Worked example: the maximum shift of a host atom and gap between filled and empty levels of selenium interstitials

In this example we consider 9 selenium interstitials. For each of them the maximum shift of a host atom and gap between filled and empty levels were calculated at the r2SCAN level using VASP 6.6.1, and the results are collected in the following table.

```json
[
  {"crystal": "Zn3SeS2", "crystal structure": "P3m1", "defect": "Se interstitial, cell of 25 atoms", "max. shift of a host atom (Å)": 1.5, "gap between filled and empty levels (eV)": 1.593},
  {"crystal": "Mg3Cd3Te5Se", "crystal structure": "P3m1", "defect": "Se interstitial, cell of 37 atoms", "max. shift of a host atom (Å)": 1.3, "gap between filled and empty levels (eV)": 1.619},
  {"crystal": "MgSe", "crystal structure": "wurtzite", "defect": "Se interstitial, cell of 37 atoms", "max. shift of a host atom (Å)": 1.3, "gap between filled and empty levels (eV)": 2.636},
  {"crystal": "Zn3Cd3SeS5", "crystal structure": "Cm", "defect": "Se interstitial, cell of 25 atoms", "max. shift of a host atom (Å)": 1.2, "gap between filled and empty levels (eV)": 1.552},
  {"crystal": "Pb4Se3S", "crystal structure": "P4/mmm", "defect": "Se interstitial, cell of 33 atoms", "max. shift of a host atom (Å)": 1.1, "gap between filled and empty levels (eV)": 0.559},
  {"crystal": "Be4TeSe3", "crystal structure": "P-43m", "defect": "Se interstitial, cell of 33 atoms", "max. shift of a host atom (Å)": 1.1, "gap between filled and empty levels (eV)": 2.238},
  {"crystal": "Zn2Cd2SeS3", "crystal structure": "Pm", "defect": "Se interstitial, cell of 33 atoms", "max. shift of a host atom (Å)": 1.1, "gap between filled and empty levels (eV)": 1.474},
  {"crystal": "GeSn2Te2Se", "crystal structure": "P3m1", "defect": "Se interstitial, cell of 25 atoms", "max. shift of a host atom (Å)": 0.9, "gap between filled and empty levels (eV)": 0.291},
  {"crystal": "PbSe", "crystal structure": "rock salt", "defect": "Se interstitial, cell of 33 atoms", "max. shift of a host atom (Å)": 0.6, "gap between filled and empty levels (eV)": 0.399}
]
```

The gap between filled and empty levels ranges from 0.291 eV for the Se interstitial in GeSn2Te2Se to 2.636 eV for the Se interstitial in MgSe. Broadly speaking, the gap between filled and empty levels increases with the maximum shift of a host atom in this set, so that a larger maximum shift of a host atom generally means a larger gap between filled and empty levels. Not every crystal fits this picture. For the Se interstitial in Zn3SeS2 the maximum shift of a host atom is 1.5 Å, which is larger than the 1.1 Å of the Se interstitial in Be4TeSe3, but for the Se interstitial in Be4TeSe3 the gap between filled and empty levels is 2.238 eV, and that of the Se interstitial in Zn3SeS2, 1.593 eV, is smaller.